## Density, Debye temperature and formation energy of crystals of four elements

The table lists the density, Debye temperature and formation energy of 16 crystals of four elements, calculated with PBEsol in the unnamed plane-wave code. We take the mean atomic mass from the chemical formula. No calculation is needed for it.

| crystal | structure | mean atomic mass (u) | density (g/cm³) | elastic Debye temperature (K) | formation energy (eV/atom) |
|---|---|---|---|---|---|
| CoNiCuMo | I-4m2 | 69.28 | 9.90 | 446.78 | 0.0834 |
| Ga3In3SbAs5 | Cm | 87.50 | 5.51 | 261.56 | -0.2063 |
| VW2MoC4 | Pmm2 | 70.33 | 11.72 | 684.24 | -0.2154 |
| Ga4SbAs2P | P3m1 | 72.68 | 5.16 | 314.07 | -0.2381 |
| BeCdHgSe3 | P3m1 | 93.15 | 6.35 | 193.87 | -0.4172 |
| ZnCdHgSe3 | Imm2 | 102.55 | 6.47 | 187.52 | -0.4660 |
| CoPtSiGe | Pmn2_1 | 88.68 | 10.65 | 398.11 | -0.5399 |
| TiMnIrGe | F-43m | 91.91 | 11.65 | 429.59 | -0.5746 |
| Zn2Cd2SeS3 | P3m1 | 66.34 | 4.86 | 254.77 | -0.6748 |
| BaAg2GeSe4 | I222 | 92.70 | 5.95 | 175.34 | -0.6990 |
| Ba2SrPt3Sb3 | R32 | 145.87 | 8.64 | 179.76 | -0.9194 |
| HfNb2Mo3N6 | P-62m | 61.35 | 9.78 | 684.17 | -0.9594 |
| AlCdNO | Pmc2_1 | 42.35 | 5.54 | 439.43 | -1.3197 |
| AlGaAu2O4 | R-3m | 69.33 | 10.00 | 381.18 | -1.5710 |
| MgGaInO4 | R3m | 38.98 | 5.55 | 488.46 | -2.0665 |
| LaTaSi2O8 | I-4m2 | 42.00 | 5.94 | 510.06 | -2.9140 |

The Debye temperature ranges from 175.34 K for BaAg2GeSe4 to 684.24 K for VW2MoC4. In most cases, a crystal with a higher mean atomic mass shows a lower Debye temperature. The tendency does not hold for VW2MoC4 and AlCdNO. Although VW2MoC4 has a higher mean atomic mass (70.33 u against 42.35 u), its Debye temperature is higher than that of AlCdNO (684.24 K against 439.43 K). A similar mean atomic mass, 91.91 u for TiMnIrGe and 92.70 u for BaAg2GeSe4, does not bring a similar Debye temperature. The values are 429.59 K and 175.34 K. If we average over the 3 crystals that contain molybdenum, we obtain a Debye temperature of 605.06 K. The remaining crystals give 324.13 K.